## Computed density, band gap, formation energy and lattice parameter a across crystals of space group P3m1 that contain phosphorus

Calculated with TPSS in VASP, the density, band gap, formation energy and lattice parameter a of 8 crystals of space group P3m1 that contain phosphorus are collected in the table below.

```
crystal   density (g/cm³)  band gap (eV)  formation energy (eV/atom)  a (Å)
AlInAsP               4.2            0.9                      -0.336  4.092
Al6SbP5               2.8            0.3                      -0.510  3.953
Ga6SbP5               4.4            0.0                      -0.314  3.946
MgHg2AsP              8.0            0.0                      -0.005  4.265
In6SbP5               4.8            0.0                      -0.144  4.270
Al3PN2                2.9            0.0                      -0.892  3.308
GaInAsP               4.9            0.0                      -0.220  4.100
AlBiAsP               5.1            0.0                      -0.114  3.957
```

The lattice parameter a ranges from 3.308 Å for Al3PN2 to 4.270 Å for In6SbP5. The formation energy and the lattice parameter a mostly rise together across the table. AlBiAsP and GaInAsP run against this tendency: AlBiAsP has the higher formation energy (-0.114 eV/atom against -0.220 eV/atom), yet its lattice parameter a is smaller, 3.957 Å against 4.100 Å. In the series Al6SbP5 3.953 Å, Ga6SbP5 3.946 Å, In6SbP5 4.270 Å, one element moves down a group, but the lattice parameter a does not change in one direction. Split by whether they contain aluminium, the crystals differ in mean lattice parameter a: 3.827 Å for those 4, 4.145 Å for the others.

Not all of these crystals are necessarily makeable, and calculations like these cannot tell. Some exist only on paper.